**Young's modulus, formation energy, elastic constant C12 and elastic constant C44 for crystals of space group R3m**

This data set lists the Young's modulus, formation energy, elastic constant C12 and elastic constant C44 of 12 crystals of space group R3m. All values were calculated with PET-MAD-S 1.6 in UPET 0.3.1.

```
crystal    Young's modulus (GPa)  formation energy (eV/atom)  C12 (GPa)  C44 (GPa)
YSc3AlN5                  342.55                     -1.9386        112      143.2
AlB4N5                    574.85                     -1.1658        131      179.7
Hf2Nb2C3N                 399.77                     -1.1057        125      183.8
MgHgS2                     43.85                     -0.9420         46       14.9
HfSi4PbN8                 243.28                     -0.6099        165       81.1
HfMoSiN                   201.15                     -0.6038        110      108.9
AlIn4P5                    84.22                     -0.4286         46       28.6
AlIn4As5                   70.02                     -0.4115         41       23.6
AlIn4Sb5                   57.51                     -0.2343         30       20.0
NbSi4C5                   324.12                     -0.1852        102       87.2
Si4Ge5C                   134.05                      0.2519         52       49.4
SiSnPb3                    40.53                      0.2921         29       13.8
```

The highest elastic constant C12 in the table belongs to HfSi4PbN8 (165 GPa), and the lowest to SiSnPb3 (29 GPa). On the whole, elastic constant C12 and Young's modulus rise together: where the elastic constant C12 is higher, the Young's modulus tends to be higher as well.

One counter-example is HfSi4PbN8, whose elastic constant C12 of 165 GPa is higher than the 112 GPa of YSc3AlN5. Even so, its Young's modulus is lower, at 243.28 GPa compared with 342.55 GPa. Of the crystals in the table, 5 contain nitrogen. Their mean elastic constant C12 is 129 GPa, whereas the others average 49 GPa.